Here are 10 crystals of two elements. For each I give the elastic constant C12, c-axis Drude plasma energy and basal-plane product of resistivity and mean free path as I calculated them at the PBEsol level with Quantum ESPRESSO 7.5.

\begin{tabular}{lrrr}
\hline
crystal & C12 (GPa) & c-axis Drude plasma energy (eV) & basal-plane product of resistivity and mean free path (×10⁻¹⁶ Ω m²) \\
\hline
NiMo (P4/mmm) & 109.87 & 5.9 & 4.705 \\
TiMo3 (P4/mmm) & 217.78 & 7.8 & 6.305 \\
TiGa (P4/mmm) & 74.03 & 4.3 & 8.412 \\
TaMo2 (CdI2 type) & 179.17 & 7.9 & 7.733 \\
PdSb (NiAs type) & 114.14 & 6.6 & 10.010 \\
IrRu (WC type) & 221.13 & 8.1 & 5.096 \\
TiAu (P4/nmm) & 141.26 & 3.0 & 11.280 \\
MoC (WC type) & 225.07 & 4.0 & 15.108 \\
Al3Cu (I4/mmm) & 76.18 & 10.1 & 5.929 \\
ZnPt (P4/mmm) & 114.53 & 8.8 & 12.810 \\
\hline
\end{tabular}

As far as I can tell, knowing the basal-plane product of resistivity and mean free path of a crystal in this set tells you little about its elastic constant C12. MoC comes out on top in elastic constant C12 at 225.07 GPa, while TiGa sits at the bottom with 74.03 GPa. Split by whether they contain molybdenum, the crystals give mean elastic constants C12 of 182.97 GPa (those 4) and 123.55 GPa (the rest).